# Ionisation energy, electron affinity and minimum direct gap for films with (11-20) faces

Calculations with r2SCAN in VASP provided the ionisation energy, electron affinity and minimum direct gap for the 15 films with (11-20) faces in the following table.

| crystal | crystal structure | film | ionisation energy (eV) | electron affinity (eV) | minimum direct gap (eV) |
|---|---|---|---|---|---|
| MgMoN2(11-20) | P6_3/mmc | 7.2 Å | 3.65 | 3.43 | 0.22 |
| Si(11-20) | R-3 | 11.7 Å, H-capped | 4.64 | 3.83 | 0.81 |
| NaSnP(11-20) | P6_3mc | 3.9 Å | 3.94 | 2.98 | 0.99 |
| ScInN2(11-20) | P3m1 | 8.9 Å | 4.70 | 3.16 | 1.64 |
| CdSnO3(11-20) | R-3 | 8.2 Å | 7.06 | 5.38 | 1.69 |
| Ca2PI(11-20) | R-3m | 8.6 Å | 3.94 | 2.05 | 1.89 |
| ZnCdSeS(11-20) | R3m | 10.0 Å | 5.98 | 4.01 | 1.97 |
| MgSiN2(11-20) | R-3m | 5.7 Å | 4.83 | 2.10 | 2.73 |
| NaYS2(11-20) | R-3m | 8.0 Å | 5.21 | 2.36 | 2.85 |
| MgPbSe2(11-20) | R-3m | 4.1 Å | 5.49 | 2.82 | 2.88 |
| YH2Cl(11-20) | P6/mmm | 3.8 Å | 6.33 | 3.08 | 3.25 |
| Mg2TeSe(11-20) | – | 8 Å, Te at the surface | 6.34 | 3.05 | 3.31 |
| MgTe(11-20) | wurtzite | 9.1 Å | 6.20 | 2.85 | 3.35 |
| Ge(11-20) | P6_3/mmc | 4.0 Å, H-capped | 5.55 | 2.49 | 3.40 |
| CsClO3(11-20) | R3m | 12.7 Å | 6.64 | 0.79 | 5.84 |

Among these crystals, the largest minimum direct gap belongs to CsClO3(11-20), at 5.84 eV, and the smallest to MgMoN2(11-20), at 0.22 eV. Crystals with a larger minimum direct gap mostly have a higher ionisation energy as well. One case against the tendency: Ge(11-20), with a larger minimum direct gap than CdSnO3(11-20) (3.40 eV against 1.69 eV), has an ionisation energy of 5.55 eV, which is lower than the 7.06 eV of CdSnO3(11-20).